Listed in this table are 14 crystals that contain mercury, together with their transverse speed of sound, mean nearest-neighbour distance, Poisson's ratio and bulk modulus. All values were calculated with PET-MAD-S 1.6 using UPET.

| crystal | structure | transverse speed of sound (km/s) | mean nearest-neighbour distance (Å) | Poisson's ratio | bulk modulus (GPa) |
|---|---|---|---|---|---|
| Be5HgTe6 | Cm | 2.337 | 2.476 | 0.253 | 52.75 |
| Zn5HgTe3S3 | P3m1 | 2.101 | 2.468 | 0.307 | 55.38 |
| HgSiSbAs | I2_12_12_1 | 2.046 | 2.519 | 0.296 | 57.70 |
| Mg5Hg3SeS7 | P3m1 | 1.979 | 2.487 | 0.359 | 55.00 |
| Zn2Cd3HgTe6 | P1 | 1.647 | 2.711 | 0.324 | 41.08 |
| Cd5Hg3SeS7 | P3m1 | 1.541 | 2.559 | 0.387 | 56.75 |
| Cd2HgSe3 | P3m1 | 1.508 | 2.661 | 0.363 | 47.58 |
| HgCdSe2 | Pmn2_1 | 1.478 | 2.660 | 0.361 | 47.41 |
| Cd4Hg2Te4SeS | C2 | 1.440 | 2.720 | 0.359 | 41.69 |
| HgTe | wurtzite | 1.349 | 2.840 | 0.342 | 39.30 |
| Hg3TeSeS | P3m1 | 1.305 | 2.650 | 0.365 | 44.12 |
| ZnHg3Te3Se | R3m | 1.225 | 2.699 | 0.381 | 42.12 |
| Cd4HgTe5 | R3m | 1.204 | 2.838 | 0.391 | 37.29 |
| LaTlHg2 | Heusler | 0.891 | 3.236 | 0.413 | 50.84 |

A tendency is apparent: the bulk modulus is mostly lower in those crystals where the mean nearest-neighbour distance is larger. Compare LaTlHg2 and Zn2Cd3HgTe6: the mean nearest-neighbour distance is larger for LaTlHg2 (3.236 Å against 2.711 Å), whereas the bulk modulus of LaTlHg2 is higher (50.84 GPa against 41.08 GPa). This does not follow the tendency.

Cd5Hg3SeS7 and Be5HgTe6 also run counter to the general trend: with 2.559 Å against 2.476 Å, Cd5Hg3SeS7 has the larger mean nearest-neighbour distance, while its bulk modulus (56.75 GPa) is higher than that of Be5HgTe6 (52.75 GPa). The 8 crystals that contain tellurium have a mean bulk modulus of 44.22 GPa, while the remaining crystals have a mean of 52.55 GPa.